Crystals of space group P4mm and their Poisson's ratio, Debye temperature and density

What follows is a table of 11 crystals of space group P4mm with their Poisson's ratio, Debye temperature and density. None of the values is measured. All were calculated at the MACE-MPA-0 level using MACE.

| crystal | Poisson's ratio | elastic Debye temperature (K) | density (g/cm³) |
|---|---|---|---|
| TaWSi2Ge2 | 0.2170 | 456.26 | 10.6 |
| KNbSO2 | 0.2872 | 379.16 | 3.3 |
| CsRbICl | 0.2695 | 101.06 | 3.2 |
| Mn2AlGaIn2 | 0.3193 | 252.53 | 6.7 |
| TiCuAgRu | 0.3623 | 255.12 | 8.8 |
| MnFe7Ni5Ir | 0.2857 | 451.53 | 9.5 |
| MnFeNiPt | 0.3031 | 374.19 | 11.2 |
| LaB5P | 0.3265 | 571.79 | 4.5 |
| Nb3Mo3C4 | 0.3224 | 573.86 | 8.2 |
| CoBiSO2 | 0.3220 | 257.50 | 6.9 |
| Ga2CoNi | 0.3519 | 360.55 | 8.7 |

Between the density and the Poisson's ratio there is no clear relation in this table. The Poisson's ratio spans from 0.2170 for TaWSi2Ge2 up to 0.3623 for TiCuAgRu.

These results say nothing about whether every crystal here can be made, and some of them exist only on paper.